GPAW calculations with PBE0@PBE gave the ionisation energy and band gap of the 9 films with (001) faces in the table. Structures were relaxed beforehand with PBEsol.

```
crystal,crystal structure,film,ionisation energy (eV),band gap (eV)
CsBSe3(001),P2_1/c,11.8 Å,5.646,3.3
BiS2(001),C2/m,13.2 Å,5.655,2.4
Li3AgHN(001),–,"10 Å, Ag at the surface",5.939,2.8
CsReN2F2(001),C2/c,12.2 Å,6.083,3.2
MgZnO2(001),I4_1/amd,10.6 Å,6.271,3.9
KCl(001),rock salt,15.6 Å,7.664,7.1
WPbO4(001),I4_1/a,14.9 Å,8.228,5.1
ZrO2(001),P2_1/c,5.2 Å,8.686,6.6
CaF2(001),Pnma,7.0 Å,10.278,9.6
```

Crystals with a higher ionisation energy tend to have a larger band gap. Not every pair fits. Although the ionisation energy of Li3AgHN(001) is higher than that of CsBSe3(001) (5.939 eV, 5.646 eV), its band gap, 2.8 eV, is smaller than the 3.3 eV of CsBSe3(001).